Using VASP 6.6.1 with PBE, the volume per atom and density were calculated for 14 crystals that contain nickel, and the results are collected in the table below.

| crystal | structure | volume per atom (Å³) | density (g/cm³) |
|---|---|---|---|
| Cs2NiF6 | Fm-3m | 20.80 | 3.9 |
| BeAl2Ni3 | P-3m1 | 11.17 | 5.9 |
| CdNi2O4 | I4_1/amd | 11.28 | 6.2 |
| Al4Ni2AgRu | R-3m | 13.55 | 6.7 |
| MnNi2 | I4/mmm | 11.79 | 8.1 |
| NiCuSn2 | Pnnm | 18.30 | 8.2 |
| AlIn3Ni2Cu2 | I4mm | 15.60 | 8.2 |
| MnFe2Ni | P4mm | 10.82 | 8.6 |
| ZnNi2Cu | Heusler | 11.72 | 8.7 |
| Cd2Co3Ni3C2 | P4mm | 11.39 | 8.8 |
| Ni3CuSn2 | P-6m2 | 14.48 | 9.1 |
| NiCuSnBi | P3m1 | 19.70 | 9.5 |
| NiAg3 | Cu3Au type | 16.04 | 9.9 |
| Ni2Ru3 | Immm | 12.76 | 10.9 |

No clear tendency links the density to the volume per atom in these results. In a crystal, density equals the average mass of an atom divided by the volume each atom occupies. Using u for mass and Å³ for volume, a factor of 1.6605 converts this ratio to g/cm³. Although the density of MnNi2 (8.1 g/cm³) is almost equal to that of NiCuSn2 (8.2 g/cm³), the volume per atom differs clearly: 11.79 Å³ against 18.30 Å³. Looking at the density, the two ends of the range are Ni2Ru3 with 10.9 g/cm³ and Cs2NiF6 with 3.9 g/cm³.